### Crystals that contain vanadium: mean nearest-neighbour distance and Debye temperature

Here are 14 crystals that contain vanadium, each with its mean nearest-neighbour distance and Debye temperature as calculated by PET-OMAD-S. The calculations were run in UPET 0.3.1.

| crystal | structure | mean nearest-neighbour distance (Å) | elastic Debye temperature (K) |
|---|---|---|---|
| Nb3V | Fm-3m | 2.77 | 194.2 |
| TaVS5 | P-1 | 2.27 | 353.4 |
| VMo3 | Cmmm | 2.62 | 402.7 |
| Mg2VInO6 | Cc | 1.90 | 405.3 |
| V3Ir | Pm-3n | 2.43 | 450.1 |
| HfVWC2 | R3m | 2.12 | 460.7 |
| V2AlC | R-3m | 2.18 | 565.0 |
| HfTiVN3 | P3m1 | 2.11 | 610.2 |
| TiTa2VC4 | C2/m | 2.14 | 610.2 |
| Zr2VN3 | P-3m1 | 2.18 | 623.1 |
| VWN2 | P-6m2 | 2.11 | 638.2 |
| VWN2 | Imm2 | 2.11 | 643.8 |
| Mg3VN3 | Cmcm | 1.95 | 657.6 |
| Ti2VCN2 | I4mm | 2.05 | 857.6 |

The highest Debye temperature belongs to Ti2VCN2 (857.6 K), while Nb3V has the lowest (194.2 K). As a rule of thumb, the Debye temperature runs against the mean nearest-neighbour distance here. A crystal whose mean nearest-neighbour distance is larger mostly has a Debye temperature that is lower. The tendency does not hold everywhere. Compared with Mg2VInO6, Zr2VN3 has a larger mean nearest-neighbour distance (2.18 Å against 1.90 Å) but a higher Debye temperature (623.1 K against 405.3 K). On average, the Debye temperature is 671.8 K for the 6 crystals that contain nitrogen and 430.2 K for the remaining ones.